The table lists formation energy and volume per atom for 10 crystals of three elements, calculated with PBE in SIESTA 5.4.2. Mean atomic masses are listed for reference. They follow from the formula alone.

```
crystal           formation energy (eV/atom)  mean atomic mass (u)  volume per atom (Å³)
Pt2SiPb (Pmc2_1)                       −0.28                   156                 20.58
Ti3TaW4 (Cmmm)                          0.00                   132                 16.63
Cu2AgBi (F-43m)                         0.36                   111                 18.12
In4NiCu (I422)                          0.00                    97                 19.56
Ta2NbN3 (P-62m)                        −1.40                    83                 11.58
WMo2N3 (P-6m2)                         −0.54                    70                 10.18
Al2NiCu5 (R-3m)                        −0.22                    54                 12.21
HfNb3O8 (Pmmm)                         −2.84                    49                 12.27
ZrTiSi4 (Amm2)                         −0.61                    42                 15.67
TiGeO4 (Cmmm)                          −2.30                    31                 10.39
```

There is a tendency for the volume per atom to be larger in crystals whose mean atomic mass is higher. Ta2NbN3 and ZrTiSi4 go against this. The mean atomic mass is 83 u for Ta2NbN3 and 42 u for ZrTiSi4, while the volume per atom is 11.58 Å³ for Ta2NbN3 and 15.67 Å³ for ZrTiSi4, so Ta2NbN3 has the smaller volume per atom despite its higher mean atomic mass. Of all entries, Pt2SiPb has the largest volume per atom (20.58 Å³) and WMo2N3 the smallest volume per atom (10.18 Å³).